Computed density and volume per atom of crystals of space group R-3m that contain sulfur

We calculated the density and volume per atom of 9 crystals of space group R-3m that contain sulfur with SevenNet-l3i5 in SevenNet 0.13.0. The table gives the values. The column for mean atomic mass was filled in from the formulas, not from the calculations.

| crystal | mean atomic mass (u) | density (g/cm³) | volume per atom (Å³) |
|---|---|---|---|
| Pb5Te2S3 | 138.74 | 7.620 | 30.233 |
| CsLuS2 | 93.00 | 5.475 | 28.204 |
| NaBiS2 | 74.02 | 5.033 | 24.421 |
| BaZrS2 | 73.17 | 5.146 | 23.608 |
| Ge5Te2S3 | 71.45 | 5.192 | 22.852 |
| Sn2SeS3 | 68.76 | 4.489 | 25.434 |
| Co3Sn2S2 | 68.33 | 7.188 | 15.787 |
| NaYbS2 | 65.04 | 4.632 | 23.316 |
| SrCa4S5 | 40.82 | 2.796 | 24.242 |

The highest density in the table was found for Pb5Te2S3 (7.620 g/cm³), the lowest density for SrCa4S5 (2.796 g/cm³). Across the table, the density was generally higher for crystals whose mean atomic mass was higher. The tendency did not hold for NaBiS2 and Co3Sn2S2. Although the mean atomic mass of NaBiS2 was higher (74.02 u, compared with 68.33 u), its density came out lower (5.033 g/cm³, compared with 7.188 g/cm³). Since density is mean atomic mass over volume per atom, the larger volume per atom of NaBiS2 (24.421 Å³, compared with 15.787 Å³ for Co3Sn2S2) made it the less dense of the two despite its heavier atoms. Sn2SeS3 and Co3Sn2S2 had nearly the same mean atomic mass (68.76 u and 68.33 u) but a clearly different density: 4.489 g/cm³ against 7.188 g/cm³.